**Films with (110) faces that contain arsenic: mean nearest-neighbour distance, surface energy, ionisation energy and minimum direct gap**

The following table contains mean nearest-neighbour distance, surface energy, ionisation energy and minimum direct gap for 15 films with (110) faces that contain arsenic. The values were calculated with GPAW at the PBEsol level.

```
crystal,crystal structure,film,mean nearest-neighbour distance (Å),surface energy (J/m²),ionisation energy (eV),minimum direct gap (eV)
LiAsSe2(110),C2/m,5.4 Å,2.4459,0.17,5.164,0.41
CdSnAs2(110),I-42d,4.3 Å,2.5567,0.47,5.286,1.14
InAs(110),zinc blende,10.7 Å,2.6192,0.56,4.867,0.63
GaAs(110),zinc blende,4.0 Å,2.4099,0.56,5.261,1.71
In2AsP(110),I-42d,8.5 Å,2.5482,0.61,5.075,1.06
CaYAsS(110),P4/mmm,5.7 Å,2.8046,0.64,4.160,0.69
MgGeAs2(110),I-42d,10.6 Å,2.4519,0.66,5.219,0.89
AlGa2As3(110),Cmc2_1,11.8 Å,2.4348,0.66,5.141,1.37
ZnSiAs2(110),I-42d,7.9 Å,2.3561,0.75,5.106,0.84
In3As2P(110),C222_1,17.1 Å,2.5858,0.80,4.885,0.83
AlAs(110),zinc blende,12.0 Å,2.4452,0.81,5.360,1.49
YAsO4(110),I4_1/amd,5.0 Å,1.8036,0.85,7.625,3.57
GaB2As3(110),Cmc2_1,5.4 Å,2.0946,0.96,5.245,1.03
GaAlAs2(110),Pmn2_1,7.2 Å,2.5041,1.09,4.431,0.86
BAs(110),zinc blende,15.2 Å,2.0470,1.70,5.093,1.37
```

Crystals with a higher ionisation energy tend to have a larger minimum direct gap as well. This tendency is not followed by LiAsSe2(110) and GaAlAs2(110). Although LiAsSe2(110) has the higher ionisation energy (5.164 eV against 4.431 eV), its minimum direct gap is smaller (0.41 eV against 0.86 eV). MgGeAs2(110) and BAs(110) also depart from the tendency. Although a higher ionisation energy is found for MgGeAs2(110) (5.219 eV against 5.093 eV), its minimum direct gap is smaller, with 0.89 eV against 1.37 eV for BAs(110). A close match in the ionisation energy is found between LiAsSe2(110) and GaAs(110) (5.164 eV and 5.261 eV). Their minimum direct gaps, 0.41 eV and 1.71 eV, are clearly apart. The highest ionisation energy in the table is found for YAsO4(110) (7.625 eV), the lowest for CaYAsS(110) (4.160 eV).